Formation energy, effective hole mass and band gap for a set of crystals of three elements

The following table summarises the formation energy, effective hole mass and band gap of 12 crystals of three elements, each calculated with r2SCAN as implemented in VASP.

| crystal | structure | formation energy (eV/atom) | hole mass (mₑ) | band gap (eV) |
|---|---|---|---|---|
| Hf2N2O | P-3m1 | -2.4151 | 0.35 | 2.2 |
| TlBO3 | R-3c | -1.7325 | 1.38 | 1.2 |
| TaAlO4 | Cmmm | -3.1926 | 1.63 | 2.3 |
| LiInTe2 | R3m | -0.7229 | 0.42 | 0.4 |
| LiAgCl2 | R-3m | -1.3307 | 1.06 | 3.1 |
| HfSnS4 | C2/c | -0.9952 | 1.51 | 1.2 |
| Al4BP5 | Cm | -0.5671 | 0.35 | 1.5 |
| Mg3ZnO4 | R-3m | -2.6697 | 1.16 | 4.1 |
| GaInP2 | R3m | -0.4047 | 0.20 | 1.1 |
| MnCd3Te4 | Pmm2 | -0.5719 | 0.30 | 1.5 |
| Ca4Sb2O | I4/mmm | -1.8537 | 0.30 | 1.3 |
| LuNbO4 | P2/c | -3.4740 | 1.71 | 3.8 |

- In most cases, a higher formation energy goes together with a smaller effective hole mass.
- HfSnS4 is an exception to this trend: its formation energy is higher than that of Hf2N2O (-0.9952 eV/atom against -2.4151 eV/atom), yet its effective hole mass is larger (1.51 mₑ against 0.35 mₑ).
- The largest effective hole mass in the table belongs to LuNbO4, with 1.71 mₑ, and the smallest effective hole mass to GaInP2, with 0.20 mₑ.